We calculated the mean nearest-neighbour distance and band gap of 12 single layers with revPBE, using Quantum ESPRESSO 7.5. The results are listed below.

```
crystal  mean nearest-neighbour distance (Å)  band gap (eV)
NbSe2                                  2.626          0.000
CrTe2                                  2.731          0.000
CrSe2                                  2.507          0.000
ZrRe2O8                                1.796          0.000
HfIN                                   2.460          1.089
HfBrN                                  2.402          2.071
InI                                    3.285          2.379
HfNCl                                  2.346          2.400
ZrTe2O8                                1.860          2.585
InBr                                   3.053          2.629
InCl                                   2.875          2.975
ZrMo2O8                                1.794          3.235
```

Knowing the mean nearest-neighbour distance of a crystal in this table tells little about its band gap. InI has the largest mean nearest-neighbour distance in the table, 3.285 Å, and ZrMo2O8 has the smallest mean nearest-neighbour distance, 1.794 Å.